## Elastic constant C13, elastic constant C33, shear modulus and maximum zone-centre phonon frequency without LO shift for a set of crystals that contain phosphorus

This file holds elastic constant C13, elastic constant C33, shear modulus and maximum zone-centre phonon frequency without LO shift for 8 crystals that contain phosphorus. The values come from LDA calculations run in CP2K.

| crystal | C13 (GPa) | C33 (GPa) | shear modulus (GPa) | max. phonon at Γ, no LO shift (cm⁻¹) |
|---|---|---|---|---|
| In2PBr (R3m) | 13.17 | 33 | 9.99 | 341 |
| ZrTiPTe2 (R3m) | 25.77 | 58 | 33.84 | 376 |
| Ca2PCl (P3m1) | 27.53 | 83 | 9.41 | 280 |
| AlSbPN (R3m) | 36.67 | 139 | 38.97 | 605 |
| Ga2AsP (R3m) | 38.15 | 168 | 50.89 | 361 |
| Al7AsP6 (R3m) | 44.60 | 170 | 48.38 | 485 |
| Ga4SbAsP2 (P-42m) | 52.89 | 120 | 46.29 | 342 |
| ZnPbP2 (I-42d) | 53.11 | 109 | 39.95 | 351 |

Sorting by elastic constant C13 roughly sorts by shear modulus too. Crystals with a higher elastic constant C13 mostly have a higher shear modulus. Compare ZnPbP2 and Ga2AsP. ZnPbP2 has the higher elastic constant C13, 53.11 GPa against 38.15 GPa. But its shear modulus is lower, 39.95 GPa against 50.89 GPa. The elastic constant C13 is highest for ZnPbP2 and lowest for In2PBr. The values are 53.11 GPa and 13.17 GPa.